**Table of density and mean nearest-neighbour distance for crystals of three elements**

We calculated the density and mean nearest-neighbour distance of 20 crystals of three elements with SevenNet-l3i5 in SevenNet 0.13.0, and the table summarizes the results.

```
crystal,density (g/cm³),mean nearest-neighbour distance (Å)
Li2MgSn (Heusler),3.506,2.89
Ti6PdIr (P-6m2),7.452,2.81
Ta2RuW (Heusler),16.205,2.78
MoTeBr (F-43m),6.441,2.72
ZrSnSe4 (P-4m2),5.698,2.71
ScVCu2 (P4/mmm),6.021,2.66
Al8Co3Ir5 (Pmmm),10.910,2.52
Co5NiRu (Cm),9.675,2.46
InCo4Ge (P-6m2),9.254,2.40
NiPt3Si4 (Pmc2_1),10.758,2.39
Ti2AlC (P6_3/mmc),3.998,2.31
NbSe2F (Amm2),3.958,2.27
TaNb2N3 (P-6m2),10.376,2.22
SrNbO3 (I4/mcm),5.587,2.18
SrHgO2 (R-3m),6.293,2.14
Cd2SnO4 (spinel),6.664,2.10
Ta5VN6 (P-62m),12.701,2.05
TiFeB2 (Pmn2_1),5.578,2.00
ZrTiO4 (P2_12_12),4.779,1.97
LuTaO4 (Pnc2),9.164,1.97
```

For this set of crystals, the density does not follow the mean nearest-neighbour distance in any obvious way.